The distance to the site's neighbours and change in volume per atom of point defects in crystals that contain indium

The 13 point defects in crystals that contain indium in the table below were calculated with r2SCAN in the unnamed plane-wave code, and for each we give the distance to the site's neighbours and change in volume per atom.

| crystal | crystal structure | defect | mean distance to neighbours (Å) | change in volume (%) |
|---|---|---|---|---|
| AlGa2InO6 | R3 | Ge-doped, cell of 40 atoms | 1.99 | 1.17 |
| In2Ge2O7 | Fd-3m | Bi-doped, cell of 44 atoms | 2.20 | 4.09 |
| InCuSe2 | I-42d | 10% Be | 2.29 | -0.01 |
| In3AsP2 | Cm | 8.33% Ru | 2.31 | -2.50 |
| InN | wurtzite | Na-doped, cell of 48 atoms | 2.34 | 0.61 |
| CuInS2 | P-4m2 | Zn-doped, cell of 32 atoms | 2.35 | -1.72 |
| Sc3InN2 | P6_3/mmc | 6.25% P | 2.42 | 2.37 |
| Ga3In3SbAs5 | P3m1 | Ge-doped, cell of 48 atoms | 2.50 | -0.25 |
| In4CdSb4S | R3m | Ge-doped, cell of 30 atoms | 2.62 | -1.40 |
| In2S3 | R-3c | 6.25% Y | 2.71 | 0.90 |
| AlGaIn2Sb4 | Cm | Ge-doped, cell of 32 atoms | 2.74 | 0.95 |
| In3Au4Sn3 | P3m1 | 8.33% Pt | 2.79 | -1.01 |
| InTe | I4/mcm | Br-doped, +1% biaxial strain in the (001) plane, cell of 32 atoms | 2.82 | 0.13 |

We find no clear relation between the distance to the site's neighbours and the change in volume per atom in this table.